Change in volume per atom and distance to the site's neighbours of point defects in crystals that contain indium

The change in volume per atom and distance to the site's neighbours shown here for 15 point defects in crystals that contain indium were not measured but calculated, with CHGNet 0.3.0 as implemented in the chgnet package.

```
crystal       crystal structure                      defect  change in volume (%)  mean distance to neighbours (Å)
Sc5In2N7                   R-3m                      20% Ti                 -2.43                             2.17
AlIn6As7                     Cm  Ti-doped, cell of 28 atoms                 -1.33                             2.45
Al2Ga2InAs5                 R3m   S-doped, cell of 40 atoms                 -1.08                             2.41
InSb                zinc blende   W-doped, cell of 32 atoms                 -0.79                             2.61
In3SbP2                    P3m1  Sn-doped, cell of 24 atoms                 -0.39                             2.85
GaIn2As2P                  P3m1  Mg-doped, cell of 24 atoms                 -0.30                             2.59
GaIn3As4                    R3m  Cd-doped, cell of 32 atoms                 -0.08                             2.67
InFeO3                      R32  Mn-doped, cell of 40 atoms                  0.27                             2.14
InN                    wurtzite   C-doped, cell of 36 atoms                  0.78                             2.22
Ga5InN6                    P3m1                     5.56% C                  0.93                             1.97
In7As4P3                     R3  Se-doped, cell of 28 atoms                  1.62                             2.81
Al2InN3                    P3m1                    6.25% Pb                  2.37                             2.19
Al2In2Sb2AsP               Pmm2                      25% Sn                  3.72                             2.72
Ga2In2As3N                   Pm                      25% Sn                  3.94                             2.32
TaInO4                     P2/c                     6.25% P                  5.15                             2.48
```

The values in the table gave no indication that the change in volume per atom depended on the distance to the site's neighbours in a systematic way. Among these crystals, Sc5In2N7 with 20% Ti had the smallest change in volume per atom (-2.43 %) and TaInO4 with 6.25% P the largest (5.15 %).